The table holds 10 crystals of space group Pm that contain tin. It lists their lattice parameter a and lattice parameter b. Tblite was used to compute these with GFN1-xTB. The column for mean atomic mass needs no calculation. It follows directly from the formula.

| crystal | a (Å) | mean atomic mass (u) | b (Å) |
|---|---|---|---|
| Si4SnC3 | 6.098 | 33.4 | 2.8101 |
| Si5SnN8 | 7.827 | 26.5 | 2.9819 |
| Si5Ge5SnC | 6.769 | 52.9 | 3.8938 |
| Si5Sn | 7.010 | 43.2 | 4.0290 |
| Si5Ge2Sn | 5.710 | 50.5 | 4.0704 |
| Si2Sn | 7.141 | 58.3 | 4.1387 |
| SiGe5Sn2 | 7.185 | 78.6 | 4.1919 |
| Si3GeSn4 | 7.406 | 79.0 | 4.2200 |
| SiGe3Sn4 | 6.064 | 90.1 | 4.3291 |
| Ge3Sn4Pb | 6.256 | 112.5 | 4.4187 |

The largest lattice parameter a belongs to Si5SnN8, with 7.827 Å. The smallest belongs to Si5Ge2Sn, with 5.710 Å. The lattice parameter a does not follow the mean atomic mass in any clear way here.